**Crystals of three elements: Young's modulus and Debye temperature**

This table gives calculated Young's modulus and Debye temperature of 13 crystals of three elements. The calculations were done with PET-OMat-S in UPET.

| crystal | structure | Young's modulus (GPa) | elastic Debye temperature (K) |
|---|---|---|---|
| Ag4TeSe5 | I4/m | 53.46 | 198.74 |
| In2Cu2Au | P3m1 | 65.94 | 197.77 |
| TiCoF6 | P4/mmm | 84.87 | 441.69 |
| InFe2Pb | Imm2 | 91.11 | 240.16 |
| Ti2Al5Pt | P2 | 102.04 | 346.50 |
| Al2CuRh | Heusler | 137.60 | 385.37 |
| ScTiO3 | cubic perovskite | 148.46 | 541.91 |
| Fe2Ni3Pt3 | P4mm | 222.09 | 356.93 |
| HfGe2N4 | Cc | 222.90 | 499.36 |
| TiAgIr2 | P4/mmm | 268.54 | 355.85 |
| TaNb3P4 | Cc | 276.54 | 501.00 |
| HfWN2 | P-3m1 | 454.94 | 521.62 |
| FeWB8 | C2/m | 458.81 | 870.20 |

- FeWB8 has the highest Young's modulus in the table (458.81 GPa), and Ag4TeSe5 has the lowest Young's modulus (53.46 GPa).
- For most crystals, the higher the Young's modulus, the higher the Debye temperature.
- Compare TiAgIr2 and TiCoF6. With 268.54 GPa, the Young's modulus of TiAgIr2 is higher than the 84.87 GPa of TiCoF6, yet its Debye temperature, 355.85 K, is lower than 441.69 K.
- A further case is HfGe2N4 against ScTiO3. Although HfGe2N4 has the higher Young's modulus (222.90 GPa versus 148.46 GPa), its Debye temperature is lower, at 499.36 K compared with 541.91 K for ScTiO3.
- HfWN2 and FeWB8 nearly match in Young's modulus (454.94 GPa and 458.81 GPa), whereas their Debye temperatures stand clearly apart at 521.62 K and 870.20 K.